Computed volume per atom and density for crystals of space group P6/mmm

The table below lists the volume per atom and density of 11 crystals of space group P6/mmm, all calculated with PBE in the unnamed plane-wave code.

```
crystal  volume per atom (Å³)  density (g/cm³)
Mg3Se4                     52              1.8
NaAg2I3                    38              4.6
Ta4Ga                      30              8.8
InW4                       25             11.5
ScTa2                      20             11.3
HfPt2                      17             18.1
PtSi4Ge                    16              6.5
MgSi2N2                    13              2.9
Be3CdF2                    13              3.9
Mg2H3                      11              1.5
GaH2                        8              4.8
```

Across these crystals, the volume per atom showed no clear dependence on the density. Density was taken as the mean atomic mass divided by the volume per atom. With mass in u and volume in Å³, the quotient was multiplied by 1.6605 to give g/cm³. The volume per atom ranged from 8 Å³ for GaH2 up to 52 Å³ for Mg3Se4.